We calculated the lattice parameter a, lattice parameter b and density for 9 crystals of space group Amm2 that contain selenium with AM05 in SIESTA 5.4.2. The results are given in the table.

```
crystal        a (Å)  b (Å)  density (g/cm³)
Cd3PbSe4        4.39   9.14              5.7
Sn2Pb6Te5Se3    4.48   8.96              7.7
ZnCd3Te3Se      4.44   8.90              5.8
Zn2Pb6Te5Se3    4.39   8.90              7.7
ZnSnPb6Te5Se3   4.43   8.87              7.8
ZnCd3Te2Se2     4.35   8.80              5.7
ZnCd3TeSe3      4.31   8.57              5.7
ZnCd3Se4        4.22   8.45              5.6
Cd4SeS3         4.16   8.33              5.1
```

The density was highest for ZnSnPb6Te5Se3 and lowest for Cd4SeS3, with values of 7.8 g/cm³ and 5.1 g/cm³. Crystals with a larger lattice parameter a mostly had a higher density as well, though the tendency was not strict. One exception was Sn2Pb6Te5Se3. Its lattice parameter a of 4.48 Å was larger than the 4.43 Å of ZnSnPb6Te5Se3, but its density of 7.7 g/cm³ was lower than the 7.8 g/cm³ of ZnSnPb6Te5Se3. We split the table into the 6 crystals that contain cadmium and the others. The mean density was 5.6 g/cm³ for the first group and 7.7 g/cm³ for the second.

It should be kept in mind that calculations like these do not show whether all of these crystals can be made. Some exist only on paper.